Point defects in crystals that contain gallium and their maximum gap near the Fermi level and distance to the site's neighbours

Below you will find 6 point defects in crystals that contain gallium. Their maximum gap near the Fermi level and distance to the site's neighbours were computed with PBE in GPAW 26.7.0.

| crystal | crystal structure | defect | max. gap near the Fermi level (eV) | mean distance to neighbours (Å) |
|---|---|---|---|---|
| Ga2CdSe4 | I-4 | 25% Si, −0.5% biaxial strain in the (001) plane | 1.26 | 2.344 |
| AlGa2As3 | Imm2 | 6.67% Si | 0.66 | 2.433 |
| GaBAs2 | P-4m2 | Si-doped, cell of 32 atoms | 0.42 | 2.439 |
| GaS | – | In-doped, sheet, cell of 36 atoms | 2.23 | 2.547 |
| GaTlSeS | – | 25% Cd, sheet | 0.60 | 2.637 |
| Ga7Te10 | R32 | Sb-doped, cell of 34 atoms | 0.92 | 2.672 |

We do not see any clear link between maximum gap near the Fermi level and distance to the site's neighbours for these crystals. The largest distance to the site's neighbours in the table belongs to Sb-doped Ga7Te10 (2.672 Å). The smallest distance to the site's neighbours belongs to Ga2CdSe4 with 25% Si (2.344 Å).